Calculated density of states near the Fermi level and net spin moment per atom for films that contain aluminium

For 9 films that contain aluminium, the table gives the density of states near the Fermi level and net spin moment per atom as calculated with r2SCAN in the unnamed code. Relaxation of the structures was done earlier with PBEsol, not with the method used here.

| crystal | crystal structure | film | DOS within 0.2 eV of the Fermi level (states/eV per atom) | net moment per atom (μB) |
|---|---|---|---|---|
| Al2CoCu(110) | – | 10 Å, Al at the surface | 0.337 | 0.15 |
| Li10V3Cr2Al5O20(100) | – | 10 Å, Cr at the surface | 0.246 | 0.30 |
| AlCo(001) | C2/m | 7.8 Å | 0.488 | 0.55 |
| MnAlCoSn(110) | – | 8 Å, Sn at the surface | 0.490 | 0.73 |
| AlCo3Ru2(001) | – | 12 Å, Al at the surface | 1.002 | 0.78 |
| MnAlInCo(110) | – | 8 Å, In at the surface | 0.596 | 0.85 |
| AlCo2(11-20) | P-3m1 | 5.9 Å | 0.654 | 0.89 |
| AlCoRu(001) | – | 8 Å, Ru at the surface | 0.719 | 1.22 |
| AlFe2Co(110) | – | 8 Å, Co at the surface | 0.784 | 1.67 |

Density of states near the Fermi level and net spin moment per atom mostly rise together: a higher density of states near the Fermi level usually means a larger net spin moment per atom. Not all crystals follow this. AlCo3Ru2(001) has a higher density of states near the Fermi level than AlCo2(11-20) (1.002 states/eV per atom against 0.654 states/eV per atom) but a smaller net spin moment per atom (0.78 μB against 0.89 μB). AlFe2Co(110) has the largest net spin moment per atom in the table, 1.67 μB, and Al2CoCu(110) the smallest net spin moment per atom, 0.15 μB.